This table lists the formation energy, mean nearest-neighbour distance and band gap of 9 crystals that contain beryllium, which I calculated with r2SCAN+rVV10 in VASP.

```json
[
  {"crystal": "BeHgS2", "structure": "P3m1", "formation energy (eV/atom)": -0.6096, "mean nearest-neighbour distance (Å)": 2.20, "band gap (eV)": 1.098},
  {"crystal": "BePbS2", "structure": "P-6m2", "formation energy (eV/atom)": -0.6613, "mean nearest-neighbour distance (Å)": 2.34, "band gap (eV)": 1.373},
  {"crystal": "BeS", "structure": "NiAs type", "formation energy (eV/atom)": -0.7287, "mean nearest-neighbour distance (Å)": 2.31, "band gap (eV)": 1.792},
  {"crystal": "MgBe3C8", "structure": "Immm", "formation energy (eV/atom)": 0.6724, "mean nearest-neighbour distance (Å)": 1.46, "band gap (eV)": 2.084},
  {"crystal": "Mg3BeC8", "structure": "Immm", "formation energy (eV/atom)": 0.4482, "mean nearest-neighbour distance (Å)": 1.52, "band gap (eV)": 2.627},
  {"crystal": "ZnBeS2", "structure": "P3m1", "formation energy (eV/atom)": -1.0948, "mean nearest-neighbour distance (Å)": 2.16, "band gap (eV)": 3.515},
  {"crystal": "BeS", "structure": "zinc blende", "formation energy (eV/atom)": -1.2814, "mean nearest-neighbour distance (Å)": 2.11, "band gap (eV)": 3.534},
  {"crystal": "BeS", "structure": "P-3m1", "formation energy (eV/atom)": -1.1473, "mean nearest-neighbour distance (Å)": 2.09, "band gap (eV)": 4.007},
  {"crystal": "BeS", "structure": "wurtzite", "formation energy (eV/atom)": -1.2736, "mean nearest-neighbour distance (Å)": 2.11, "band gap (eV)": 4.029}
]
```

The formation energy and the band gap tend to run against each other: where the formation energy is higher, the band gap is mostly smaller. MgBe3C8 has a higher formation energy than BeHgS2 (0.6724 eV/atom against -0.6096 eV/atom), yet its band gap is larger (2.084 eV against 1.098 eV). I find the highest formation energy for MgBe3C8 (0.6724 eV/atom) and the lowest formation energy for BeS (zinc blende) (-1.2814 eV/atom).